**Computed minimum optical phonon frequency, elastic constant C13 and Poisson's ratio across crystals that contain mercury**

Calculations with LDA in GPAW 26.7.0 gave the minimum optical phonon frequency, elastic constant C13 and Poisson's ratio of 7 crystals that contain mercury, which are listed here.

| crystal | structure | min. optical phonon at Γ (cm⁻¹) | C13 (GPa) | Poisson's ratio |
|---|---|---|---|---|
| ZnHgTeSe | R3m | 26 | 39.4 | 0.35 |
| Hg2Ir | P4/mmm | 70 | 114.6 | 0.33 |
| MgHg2Te3 | P3m1 | 21 | 30.0 | 0.36 |
| ZnHg3Te4 | P-4m2 | 21 | 43.0 | 0.35 |
| MgHgS2 | P3m1 | 45 | 47.0 | 0.38 |
| ZnHgSe2 | P3m1 | 31 | 44.3 | 0.35 |
| MgHg2Te3 | I-4m2 | 23 | 38.1 | 0.36 |

The elastic constant C13 and the minimum optical phonon frequency generally rise together across the table. ZnHg3Te4 and MgHg2Te3 (I-4m2) run against this tendency: ZnHg3Te4 has the higher elastic constant C13 (43.0 GPa against 38.1 GPa), yet its minimum optical phonon frequency is lower (21 cm⁻¹ against 23 cm⁻¹).

For the 4 crystals that contain tellurium, the mean elastic constant C13 is 37.6 GPa. For the remaining crystals it is 68.6 GPa. Of the crystals listed, Hg2Ir has the highest elastic constant C13 (114.6 GPa) and MgHg2Te3 (P3m1) the lowest elastic constant C13 (30.0 GPa).